### Point defects in crystals that contain fluorine: defect formation energy and maximum shift of a host atom

Below are defect formation energy and maximum shift of a host atom for 10 point defects in crystals that contain fluorine. The values were computed with PBE, using Quantum ESPRESSO.

| crystal | crystal structure | defect | defect formation energy (eV) | max. shift of a host atom (Å) |
|---|---|---|---|---|
| BaSrF4 | R-3m | F vacancy (4-fold site), cell of 23 atoms | 6.446 | 0.03 |
| InHF2 | P4/mmm | H interstitial, cell of 33 atoms | 2.330 | 0.03 |
| K2MgZnF6 | Fm-3m | K vacancy, cell of 29 atoms | 6.252 | 0.10 |
| FeNiF4 | Cmmm | F vacancy (next to 1 Fe and 2 Ni), cell of 23 atoms | 4.239 | 0.12 |
| MgZnF4 | Cmmm | Mg vacancy, −2% biaxial strain in the (001) plane, cell of 23 atoms | 11.729 | 0.16 |
| CrF3 | R-3c | Cr interstitial, cell of 33 atoms | 13.042 | 0.18 |
| KAuF4 | I4/mcm | K vacancy, cell of 23 atoms | 6.386 | 0.20 |
| CaAlF5 | C2/c | Al vacancy, cell of 27 atoms | 16.656 | 0.49 |
| Na2CaOF2 | P4/mmm | Ca vacancy, cell of 23 atoms | 8.677 | 0.52 |
| ScHF2 | P4/mmm | Cu interstitial, cell of 33 atoms | 2.111 | 0.56 |

For these crystals, maximum shift of a host atom and defect formation energy are not related in any evident way.